# Minimum direct gap, formation energy and maximum zone-centre phonon frequency without LO shift of crystals that contain gallium from calculation

For 7 crystals that contain gallium, the table reports minimum direct gap, formation energy and maximum zone-centre phonon frequency without LO shift. All entries come from PBE calculations run in VASP.

| crystal | structure | minimum direct gap (eV) | formation energy (eV/atom) | max. phonon at Γ, no LO shift (cm⁻¹) |
|---|---|---|---|---|
| AlGa2Sb3 | Imm2 | 0.2 | -0.16 | 303.3 |
| Al4GaSb5 | R3m | 0.5 | -0.16 | 317.4 |
| Al3Ga2InAs6 | P31m | 0.6 | -0.39 | 338.6 |
| ScGa2InS6 | P-3m1 | 0.3 | -0.79 | 341.4 |
| Al3Ga2InN6 | P31m | 2.0 | -0.81 | 681.0 |
| BeGa2O4 | P2_1/m | 2.8 | -2.07 | 814.8 |
| AlGaN2O8 | C2 | 4.2 | -0.78 | 976.0 |

- AlGaN2O8 has the highest maximum zone-centre phonon frequency without LO shift in the table, at 976.0 cm⁻¹, and AlGa2Sb3 the lowest, at 303.3 cm⁻¹.
- Maximum zone-centre phonon frequency without LO shift and minimum direct gap tend to rise together here: where the maximum zone-centre phonon frequency without LO shift is higher, the minimum direct gap is usually larger too.
- Consider ScGa2InS6 and Al4GaSb5. Although the maximum zone-centre phonon frequency without LO shift of ScGa2InS6 is higher (341.4 cm⁻¹ against 317.4 cm⁻¹), its minimum direct gap is smaller: 0.3 eV against 0.5 eV.